**Computed Poisson's ratio, density and transverse speed of sound for crystals that contain arsenic**

For 6 crystals that contain arsenic, the Poisson's ratio, density and transverse speed of sound were calculated with PBE using VASP 6.6.1, and the results are collected in the table below.

```
crystal           Poisson's ratio  density (g/cm³)  transverse speed of sound (km/s)
In4AsN3 (P-43m)            0.3209              6.3                             2.439
Sn4AsP3 (Pm-3m)            0.2803              5.9                             2.493
GaIn3As4 (P-43m)           0.2685              5.3                             2.301
Al5As4P (R3m)              0.2544              3.4                             3.499
Ga3As2P (I-4m2)            0.2266              4.7                             3.042
RuAs2 (Pnnm)               0.2155              8.1                             3.622
```

For the crystals considered here, the Poisson's ratio and the density vary largely independently of each other.